**Calculated minimum direct gaps of crystals of space group Cm**

For this exercise, 7 crystals of space group Cm were calculated with HSE06 in VASP, and the table gives their minimum direct gaps. These calculations start from structures that had already been relaxed with PBEsol. Keep in mind that the mean atomic mass needs no calculation of this kind, since the formula alone fixes it.

```
crystal,mean atomic mass (u),minimum direct gap (eV)
ZnSiO3,28.3,2.797
Zn10TeSe8S,72.3,2.095
Al3GaSb3P,68.4,1.147
Cs4P3Cl3,73.1,1.345
AlGa2AsP2,50.5,2.362
ZrTiO4,33.8,4.863
YSc2AlN4,32.7,2.392
```

On the whole, the mean atomic mass decreases as the minimum direct gap increases. A case that runs against it is Zn10TeSe8S, whose minimum direct gap of 2.095 eV exceeds the 1.147 eV of Al3GaSb3P, while its mean atomic mass of 72.3 u is higher than the value for Al3GaSb3P, 68.4 u. Of the crystals in the table, ZrTiO4 has the largest minimum direct gap, 4.863 eV, and Al3GaSb3P the smallest, 1.147 eV.